Maximum atomic spin moments of crystals that contain manganese from calculation

The table below collects the calculated maximum atomic spin moments of 8 crystals that contain manganese, obtained with r2SCAN in Quantum ESPRESSO. All structures had first been relaxed with PBE. Mean atomic masses are taken from the formula rather than from the calculations.

```
crystal   structure  mean atomic mass (u)  max. spin moment of an atom (μB)
Ca3Mn2O7       Cmcm                 28.51                             2.641
Mn2PCl         R-3m                 44.08                             4.052
Mn2PI          R-3m                 66.94                             4.067
ZrMnO3          R3c                 38.83                             4.138
MnCdS2           Cm                 57.87                             4.250
LiMnF3         Pccn                 23.77                             4.273
Cs2MnS2        Ibam                 76.98                             4.278
MgMn3F8        Immm                 28.43                             4.293
```

With 4.293 μB, MgMn3F8 has the largest maximum atomic spin moment in the table, and Ca3Mn2O7 has the smallest, at 2.641 μB. Within this set, knowing the maximum atomic spin moment gives no clear indication of the mean atomic mass. Despite almost equal maximum atomic spin moments, 4.052 μB for Mn2PCl and 4.067 μB for Mn2PI, the two differ clearly in mean atomic mass: 44.08 u against 66.94 u.